### Table of calculated electron affinity and mean nearest-neighbour distance: films with (001) faces that contain selenium

We calculate the electron affinity and mean nearest-neighbour distance of 12 films with (001) faces that contain selenium with PBEsol, using VASP 6.6.1, and collect the values in the table below.

| crystal | crystal structure | film | electron affinity (eV) | mean nearest-neighbour distance (Å) |
|---|---|---|---|---|
| Ti2SeO3(001) | – | 9 Å, Se at the surface | 5.030 | 1.916 |
| InSe(001) | Pnnm | 10.3 Å | 4.818 | 2.596 |
| OsSe2(001) | Pa-3 | 11.9 Å | 4.699 | 2.414 |
| PdSeS(001) | P2_1/c | 5.8 Å | 4.668 | 2.261 |
| Pb4TeSe2S(001) | C2/m | 21.3 Å | 4.566 | 2.901 |
| PdPtSe4(001) | P2_1/c | 8.9 Å | 4.501 | 2.383 |
| Pb3TeSe2(001) | Immm | 19.8 Å | 4.248 | 2.985 |
| PbSe(001) | rock salt | 15.2 Å | 3.866 | 2.936 |
| Pb3SeS2(001) | Immm | 12.7 Å | 3.621 | 2.787 |
| MgSe(001) | rock salt | 13.6 Å | 3.519 | 2.677 |
| BaSe(001) | rock salt | 13.1 Å | 2.499 | 3.230 |
| KHgSe(001) | C2/m | 7.2 Å | 2.414 | 2.926 |

Ranking the crystals by electron affinity and by mean nearest-neighbour distance gives broadly opposite orders, with a larger electron affinity usually meaning a smaller mean nearest-neighbour distance. The tendency does not hold between Pb3TeSe2(001) and MgSe(001): the electron affinity is 4.248 eV for Pb3TeSe2(001) and 3.519 eV for MgSe(001), but the mean nearest-neighbour distance is 2.985 Å for Pb3TeSe2(001) and 2.677 Å for MgSe(001), so Pb3TeSe2(001) has the larger mean nearest-neighbour distance. Of all entries, BaSe(001) reaches the largest mean nearest-neighbour distance (3.230 Å), while Ti2SeO3(001) shows the smallest (1.916 Å).